**Crystals that contain zinc: calculated densities of states near the Fermi level**

For 14 crystals that contain zinc, the table reports densities of states near the Fermi level as obtained from calculations with LDA. These calculations were carried out in VASP. Before these calculations, all structures had been relaxed with r2SCAN. Unlike the other columns, the mean atomic mass comes from the formula alone.

```
crystal            mean atomic mass (u)  DOS within 0.2 eV of the Fermi level (states/eV per atom)
LaMg2Zn2 (I4/mmm)                    64                                                       0.89
V2Zn5In (C222)                       68                                                       0.88
V2Zn5Fe (P-4m2)                      61                                                       0.79
Hf4ZnPt (C2/m)                      162                                                       0.64
BaZn3Ga (I4mm)                       81                                                       0.62
SrZn3Ga (I4mm)                       71                                                       0.45
Sr2ZnPd2 (C2/c)                      91                                                       0.43
CaZn3Ga (I4mm)                       61                                                       0.39
ZnCu2PbSe4 (I-4)                     89                                                       0.30
MgZn2 (C2/c)                         52                                                       0.26
ZnPbSeS (P4/mmm)                     96                                                       0.23
Zn3As2 (Pn-3m)                       69                                                       0.22
Zn3SiS (P3m1)                        51                                                       0.16
LaZnAuAs2 (P3m1)                    110                                                       0.07
```

Across the table, the density of states near the Fermi level is highest for LaMg2Zn2 and lowest for LaZnAuAs2. The two values are 0.89 states/eV per atom and 0.07 states/eV per atom. No systematic trend links the mean atomic mass to the density of states near the Fermi level in this set. A single element is replaced by the next one down its group in the series CaZn3Ga 0.39 states/eV per atom, SrZn3Ga 0.45 states/eV per atom, BaZn3Ga 0.62 states/eV per atom. Each replacement raises the density of states near the Fermi level. A similar mean atomic mass does not imply a similar density of states near the Fermi level. V2Zn5In and Zn3As2 have mean atomic masses of 68 u and 69 u but densities of states near the Fermi level of 0.88 states/eV per atom and 0.22 states/eV per atom. Not every crystal considered here is known to be producible. Calculations of this type cannot decide that question, and some of the crystals exist only in theory.